### Computed formation energy and shear modulus for a set of crystals that contain tellurium

The table holds formation energy and shear modulus for 9 crystals that contain tellurium. The values come from PET-OMAD-S calculations run in UPET 0.3.1.

```
crystal                 formation energy (eV/atom)  shear modulus (GPa)
Cs4SnTe3S (R3m)                              −0.86                  5.2
SnPb4TeSe4 (R3m)                             −0.48                 23.0
Sn4Pb4TeSe3S4 (I4/mmm)                       −0.45                 23.6
CdHgTeS (Pmm2)                               −0.30                 12.7
Pt2TeS (P2_1/m)                              −0.29                 27.6
Ge2Sn2TeSe3 (P4/mmm)                         −0.26                 23.6
In6Te7 (P2_1/m)                              −0.25                 13.2
WSnTeSe3 (C2/m)                              −0.21                 14.8
GaCuBTe4 (I-4)                                0.02                 18.1
```

Of all entries, Pt2TeS has the highest shear modulus, at 27.6 GPa, and Cs4SnTe3S the lowest, at 5.2 GPa. Sorting by shear modulus gives no recognisable order in formation energy.